The table lists 9 point defects in crystals that contain titanium. For each, it gives the defect formation energy, outward shift of the neighbours and maximum shift of a host atom. All values were calculated with MACE-MPA-0+D3(BJ) in MACE 0.3.16.

| crystal | crystal structure | defect | defect formation energy (eV) | mean outward shift of neighbours (Å) | max. shift of a host atom (Å) |
|---|---|---|---|---|---|
| Ba2ZrTiO6 | P4mm | O vacancy (next to 1 Ti), cell of 29 atoms | 5.230 | 0.426 | 0.43 |
| BaTiSi3O9 | P-6c2 | O vacancy (2-fold site), cell of 27 atoms | 6.227 | -0.218 | 0.25 |
| TiZn | CsCl type | Zn vacancy, cell of 31 atoms | 1.717 | -0.119 | 0.12 |
| Ti2Sn3Se4S6 | P3m1 | Se-on-S antisite (site 4 of 6), cell of 45 atoms | 0.261 | 0.058 | 0.08 |
| TiNiSn | half-Heusler | Ni vacancy, cell of 23 atoms | 2.169 | -0.048 | 0.07 |
| ZrHf2TiS8 | P2/m | S vacancy (next to 2 Hf and 1 Zr), cell of 23 atoms | 3.440 | 0.105 | 0.14 |
| Sr2ZrTiO6 | I4/m | O vacancy (site 2 of 2), cell of 39 atoms | 5.599 | 0.081 | 0.14 |
| ZrHf2TiO8 | C2/m | Hf vacancy, cell of 35 atoms | 15.271 | 0.209 | 1.20 |
| Zr2HfTiO8 | I-4 | Zr vacancy (8-fold site), cell of 23 atoms | 16.073 | 0.199 | 0.35 |

The top value of the defect formation energy belongs to the Zr vacancy in Zr2HfTiO8: 16.073 eV. The bottom value belongs to the Se-on-S antisite in Ti2Sn3Se4S6: 0.261 eV. The defect formation energy tends to follow the maximum shift of a host atom. Crystals whose maximum shift of a host atom is larger mostly have a defect formation energy that is higher. An exception is the O vacancy in Ba2ZrTiO6 compared with the O vacancy in BaTiSi3O9. Its maximum shift of a host atom is larger: 0.43 Å versus 0.25 Å. Its defect formation energy is lower: 5.230 eV versus 6.227 eV. Averages help here. The 3 crystals that contain hafnium reach a mean defect formation energy of 11.595 eV. The rest give a mean of 3.534 eV.